# Crystals that contain tellurium compared by density, Poisson's ratio, elastic constant C12 and transverse speed of sound

The table collects RPBE results from SIESTA for the density, Poisson's ratio, elastic constant C12 and transverse speed of sound of 14 crystals that contain tellurium.

| crystal | structure | density (g/cm³) | Poisson's ratio | C12 (GPa) | transverse speed of sound (km/s) |
|---|---|---|---|---|---|
| HgTe | zinc blende | 7.417 | 0.3468 | 33.9 | 1.34 |
| HgTe | wurtzite | 7.389 | 0.3520 | 36.8 | 1.36 |
| CdTe | zinc blende | 5.171 | 0.3290 | 24.0 | 1.45 |
| Hg4TeS3 | P-4m2 | 7.286 | 0.3647 | 33.3 | 1.49 |
| MgHgTeSe | R3m | 5.290 | 0.3496 | 28.7 | 1.50 |
| CdTe | wurtzite | 5.337 | 0.3382 | 28.7 | 1.52 |
| CdPb2Te3 | P-3m1 | 7.264 | 0.2911 | 26.4 | 1.59 |
| ZnCd2Te2S | P3m1 | 4.957 | 0.3423 | 28.3 | 1.61 |
| Cd2TeS | R3m | 4.924 | 0.3300 | 25.2 | 1.67 |
| MgTe | wurtzite | 3.516 | 0.3359 | 27.3 | 1.84 |
| MgTe | zinc blende | 3.515 | 0.3203 | 28.2 | 1.98 |
| ZnTe | wurtzite | 5.241 | 0.2857 | 31.0 | 2.04 |
| ZnTe | zinc blende | 5.246 | 0.2797 | 33.6 | 2.07 |
| Mg2TeS | R3m | 2.897 | 0.3193 | 25.6 | 2.28 |

Crystals with a higher density tend to have a lower transverse speed of sound, although the trend is not strict. The tendency does not hold for CdPb2Te3 and CdTe (zinc blende). With a density of 7.264 g/cm³, CdPb2Te3 exceeds CdTe (zinc blende) (5.171 g/cm³) in this respect, but its transverse speed of sound of 1.59 km/s is higher than that of CdTe (zinc blende), which is 1.45 km/s. The comparison of ZnTe (zinc blende) with Cd2TeS yields another exception. Here ZnTe (zinc blende) shows the higher density, 5.246 g/cm³ against 4.924 g/cm³, and nonetheless its transverse speed of sound is higher, 2.07 km/s against 1.67 km/s. Averaged over the 4 crystals that contain magnesium, the density is 3.804 g/cm³, compared with 6.023 g/cm³ for the rest.

Compared with measurement, RPBE usually gives slightly larger volumes and therefore slightly lower densities.